**Tantalum-doped crystals: maximum atomic spin moment and distance to the site's neighbours**

The maximum atomic spin moment and distance to the site's neighbours shown here for 11 tantalum-doped crystals come from PBEsol calculations run in the unnamed plane-wave code.

| crystal | crystal structure | defect | max. spin moment of an atom (μB) | mean distance to neighbours (Å) |
|---|---|---|---|---|
| MgGeAs2 | I-42d | Ta-doped, cell of 32 atoms | 0.37 | 2.46 |
| HfFe2 | cubic Laves | Ta-doped, cell of 24 atoms | 1.76 | 2.86 |
| TiAu2 | I4/mmm | Ta-doped, cell of 27 atoms | 0.33 | 2.81 |
| CdGeP2 | I-42d | Ta-doped, cell of 32 atoms | 0.37 | 2.38 |
| ZrCoF6 | Fm-3m | Ta-doped, cell of 32 atoms | 2.47 | 1.91 |
| Nb3ReSe8 | – | Ta-doped, sheet, cell of 36 atoms | 0.00 | 2.57 |
| MgMoO4 | C2/m | Ta-doped, cell of 24 atoms | 0.30 | 1.85 |
| HfW2O8 | P-3m1 | Ta-doped, cell of 33 atoms | 0.48 | 1.85 |
| Na2Cu2TeO6 | C2/m | Ta-doped, cell of 44 atoms | 0.54 | 2.00 |
| MoSnO4 | I4_1md | Ta-doped, cell of 24 atoms | 1.34 | 2.00 |
| Sr2AlMoO6 | Fm-3m | Ta-doped, cell of 40 atoms | 0.53 | 1.97 |

Maximum atomic spin moment ranges from 0.00 μB for Ta-doped Nb3ReSe8 to 2.47 μB for Ta-doped ZrCoF6. In these data, maximum atomic spin moment and distance to the site's neighbours do not appear to be related in any clear way.